# Summary of effective hole mass and effective electron mass across single layers

Entries: 9 single layers. Columns: effective hole mass and effective electron mass, as calculated with MS2 in GPAW. These calculations use structures previously relaxed with r2SCAN.

```json
[
  {"crystal": "Ga8TeSe5S2", "hole mass (mₑ)": 0.27, "electron mass (mₑ)": 0.263},
  {"crystal": "ZnI2", "hole mass (mₑ)": 0.48, "electron mass (mₑ)": 0.393},
  {"crystal": "MgI2", "hole mass (mₑ)": 0.69, "electron mass (mₑ)": 0.398},
  {"crystal": "CdI2", "hole mass (mₑ)": 0.90, "electron mass (mₑ)": 0.491},
  {"crystal": "NiH2O2", "hole mass (mₑ)": 1.13, "electron mass (mₑ)": 0.693},
  {"crystal": "CaH2O2", "hole mass (mₑ)": 1.35, "electron mass (mₑ)": 0.762},
  {"crystal": "Ga8Te2Se5S", "hole mass (mₑ)": 2.23, "electron mass (mₑ)": 0.209},
  {"crystal": "Ga8Te3Se5", "hole mass (mₑ)": 2.53, "electron mass (mₑ)": 0.198},
  {"crystal": "Ga8Se5S3", "hole mass (mₑ)": 3.64, "electron mass (mₑ)": 0.362}
]
```

The effective electron mass is largest for CaH2O2 and smallest for Ga8Te3Se5, at 0.762 mₑ and 0.198 mₑ. Knowing the effective hole mass of a crystal here says little about its effective electron mass. Of the entries, 3 contain tellurium. Their effective electron mass averages 0.223 mₑ, that of the others 0.516 mₑ.